With PBE in Quantum ESPRESSO 7.5, the density, band gap and minimum optical phonon frequency were calculated for 11 crystals that contain scandium. The table collects the results.

| crystal | density (g/cm³) | band gap (eV) | min. optical phonon at Γ (cm⁻¹) |
|---|---|---|---|
| ScAl3O6 (P-3m1) | 3.72 | 4.15 | 138.5 |
| Sc2TiSiO7 (Cm) | 3.34 | 4.00 | 142.2 |
| ScGaO3 (R32) | 4.91 | 3.68 | 158.4 |
| ScAl3N4 (P-43m) | 3.25 | 3.27 | 269.1 |
| LiScO2 (P-6m2) | 3.02 | 3.05 | 257.4 |
| KScPBr (R3m) | 3.00 | 2.12 | 70.5 |
| ScAlGaN3 (Imm2) | 5.10 | 1.66 | 130.3 |
| Sc3GaN4 (P-6m2) | 4.16 | 1.24 | 116.5 |
| ScInPN (P3m1) | 4.29 | 0.79 | 92.3 |
| Sc2AlN3 (I4/mmm) | 4.13 | 0.32 | 74.9 |
| YScBN3 (P3m1) | 4.91 | 0.15 | -517.5 |

As a tendency, minimum optical phonon frequency and band gap rise together. Entries with a higher minimum optical phonon frequency generally show a larger band gap. For ScAl3N4 and ScAl3O6 the tendency is reversed: minimum optical phonon frequency 269.1 cm⁻¹ against 138.5 cm⁻¹, band gap 3.27 eV against 4.15 eV, so ScAl3N4 has the higher minimum optical phonon frequency but the smaller band gap. Likewise, LiScO2 has a higher minimum optical phonon frequency than Sc2TiSiO7 (257.4 cm⁻¹ and 142.2 cm⁻¹, respectively), while its band gap is smaller than that of Sc2TiSiO7 (3.05 eV against 4.00 eV). Of all entries, ScAl3N4 has the highest minimum optical phonon frequency (269.1 cm⁻¹) and YScBN3 the lowest (-517.5 cm⁻¹).

With PBE, calculated volumes tend to be slightly too large, so densities come out slightly too low. Imaginary phonon frequencies are listed as negative numbers in this table. Any such entry shows that the structure is unstable as given.